### Table of lattice parameters a for crystals with the zinc-blende structure

The table lists the lattice parameters a of 7 crystals with the zinc-blende structure, calculated with r2SCAN+D4 in VASP. The mean atomic mass in the table is fixed by the formula of each crystal, so no calculation is needed for it.

| crystal | mean atomic mass (u) | a (Å) |
|---|---|---|
| TiSe | 63.42 | 5.708 |
| TiTe | 87.73 | 6.202 |
| InAs | 94.87 | 6.087 |
| CdTe | 120.00 | 6.533 |
| SnTe | 123.16 | 7.139 |
| PtSe | 137.03 | 5.625 |
| PtTe | 161.34 | 5.956 |

The largest lattice parameter a belongs to SnTe, at 7.139 Å. The smallest lattice parameter a belongs to PtSe, at 5.625 Å. No clear connection between the lattice parameter a and the mean atomic mass can be read from this table. The 4 crystals that contain tellurium have a mean lattice parameter a of 6.458 Å. For the others, the mean is 5.807 Å.